Below are calculated values for 11 crystals that contain oxygen. The table gives the formation energies, computed with PBE in VASP 6.6.1. The formula alone gives the mean atomic mass. No calculation was needed for it.

| crystal | structure | mean atomic mass (u) | formation energy (eV/atom) |
|---|---|---|---|
| Pb2TeO | R-3m | 139 | −0.5500 |
| LaCuSbO | P4/nmm | 85 | −1.6937 |
| InSbSe2O2 | Cmmm | 71 | −0.6060 |
| Ce2ZrO6 | P-3m1 | 52 | −3.4193 |
| BaSrTiSnO6 | P4/nmm | 49 | −2.6538 |
| KSbO2 | R-3m | 48 | −1.2107 |
| LiTaO3 | Amm2 | 47 | −2.6387 |
| Zr2HfTiO8 | P-1 | 45 | −3.3357 |
| Na2OsO4 | P-62m | 43 | −1.3565 |
| NaCu4S2O2 | P3m1 | 41 | −0.3913 |
| CaV4Mn3O12 | Im-3 | 30 | −2.2056 |

Of all crystals in the table, NaCu4S2O2 has the highest formation energy and Ce2ZrO6 the lowest. Across these crystals, the mean atomic mass says little about the formation energy.